Results for crystals that contain cadmium: minimum direct gaps

We calculated the minimum direct gaps of 12 crystals that contain cadmium with PBEsol, using VASP 6.6.1, and the results are given below. The mean atomic mass was derived from the formula rather than computed.

| crystal | structure | minimum direct gap (eV) | mean atomic mass (u) |
|---|---|---|---|
| ZnCdHgTe3 | Cm | 0.2 | 126.86 |
| Zn6CdO7 | Imm2 | 0.3 | 44.05 |
| CdSiP2 | P-4m2 | 0.5 | 50.61 |
| Cd4Se3S | Pm | 0.6 | 89.83 |
| Mg2ZnCdSe4 | R-3m | 0.7 | 67.79 |
| Zn2CdSe3 | P6_3mc | 0.8 | 80.01 |
| CdN2 | Pna2_1 | 0.8 | 46.81 |
| Cd5SeS4 | I-4m2 | 0.8 | 76.93 |
| MgZnCd2Se4 | Amm2 | 1.0 | 78.80 |
| ZnCd7S8 | P3m1 | 1.1 | 69.30 |
| CdP2 | I4_122 | 1.5 | 58.12 |
| Mg3CdSe2S2 | Cmm2 | 2.1 | 50.92 |

We saw no clear link between the minimum direct gap and the mean atomic mass of these crystals. The minimum direct gap ranged from 0.2 eV for ZnCdHgTe3 to 2.1 eV for Mg3CdSe2S2.